## Table of lattice parameters c for crystals of space group Cm that contain phosphorus

13 crystals of space group Cm that contain phosphorus. Columns: lattice parameters c. Values calculated with PBE, run in ABINIT 10.8.3. The mean atomic mass needs no calculation and is given from the formula.

```
crystal     c (Å)  mean atomic mass (u)
InP2N3       4.84                    36
GaB5P6       5.50                    26
Ga4AsP3      6.80                    56
Al4AsP3      6.81                    34
Al2GaInP4    6.86                    45
Al3InP4      6.87                    40
Ga3InP4      6.88                    56
AlGa2InP4    6.88                    51
Al4SbAsP2    7.03                    46
Ga4SbAsP2    7.04                    67
GaIn3As2P2   7.32                    78
In4AsP3      7.37                    78
In4SbAsP2    7.59                    90
```

Where the mean atomic mass is higher, the lattice parameter c is mostly larger too. Ga4AsP3 and Al3InP4 go against the trend. Mean atomic mass: 56 u and 40 u. Lattice parameter c: 6.80 Å and 6.87 Å, so the lattice parameter c of Ga4AsP3 is smaller. Of all entries, In4SbAsP2 has the largest lattice parameter c and InP2N3 the smallest (7.59 Å and 4.84 Å). Group series Al4SbAsP2 7.03 Å, Ga4SbAsP2 7.04 Å, In4SbAsP2 7.59 Å: lattice parameter c goes up at each step.

Whether every crystal listed here can be synthesized is not settled by calculations of this kind, and some are known only on paper.